### Band gap, density and effective electron mass of crystals of three elements

Calculations with HSE06, run in the unnamed plane-wave code, supplied the band gap, density and effective electron mass of the 15 crystals of three elements collected in the table below.

```
crystal           structure  band gap (eV)  density (g/cm³)  electron mass (mₑ)
GdGaO3                  R3c            5.6              8.1               0.436
GdGaO3                 C2/m            4.7              7.1               0.375
LuAlO3     cubic perovskite            4.7              8.5               0.441
CsSnCl3                Pnma            3.9              3.5               0.856
YScO3                Pmn2_1            3.7              5.2               0.680
Ba4MgO5                I4/m            3.6              5.8               0.652
RePbF6                 R-3m            3.6              7.4               1.052
Ba4CdO5                I4/m            3.5              6.3               0.396
MnCoF6                  R-3            2.6              3.7               2.157
CdPbO3                  R-3            1.3              8.8               0.159
Zn2HgS3          I2_12_12_1            1.2              6.0               0.135
Al5Sb3P2                R3m            1.0              3.6               0.177
ZnHgSe2                  Cm            0.9              6.7               0.073
Ga6As5N                P31m            0.5              5.5               0.074
Ga3In5Sb8             I-4m2            0.3              5.6               0.022
```

There is a general trend linking the two properties. Crystals whose effective electron mass is larger mostly have a band gap that is larger too. MnCoF6 and GdGaO3 (C2/m) go against the tendency: MnCoF6 has the larger effective electron mass of the two (2.157 mₑ against 0.375 mₑ), while its band gap is smaller (2.6 eV against 4.7 eV). Of all the crystals listed, MnCoF6 has the largest effective electron mass, namely 2.157 mₑ, and Ga3In5Sb8 the smallest, namely 0.022 mₑ.